Calculated bulk modulus, lattice parameter a and density of 6 crystals of space group I-4 are collected in the table. All values were obtained with rigid-ion Morse in LAMMPS 22 Jul 2025.

\begin{tabular}{lrrr}
\hline
crystal & bulk modulus (GPa) & a (Å) & density (g/cm³) \\
\hline
Zn4SiSnO8 & 121 & 7.047 & 5.139 \\
ZrTi2SnO8 & 173 & 4.986 & 5.418 \\
TiSiO4 & 109 & 5.538 & 1.935 \\
Zn4SiGeO8 & 137 & 6.939 & 4.969 \\
Mg4ZrGeO8 & 55 & 7.136 & 3.479 \\
ZrSiGeSnO8 & 217 & 4.834 & 5.892 \\
\hline
\end{tabular}

The density is highest for ZrSiGeSnO8 (5.892 g/cm³) and lowest for TiSiO4 (1.935 g/cm³). Where the bulk modulus is higher, the density is usually higher too.

TiSiO4 departs from this trend. Its bulk modulus is higher than that of Mg4ZrGeO8 (109 GPa against 55 GPa), yet its density is lower (1.935 g/cm³ against 3.479 g/cm³). For the 3 crystals that contain tin, the mean density is 5.483 g/cm³. The remaining crystals average 3.461 g/cm³.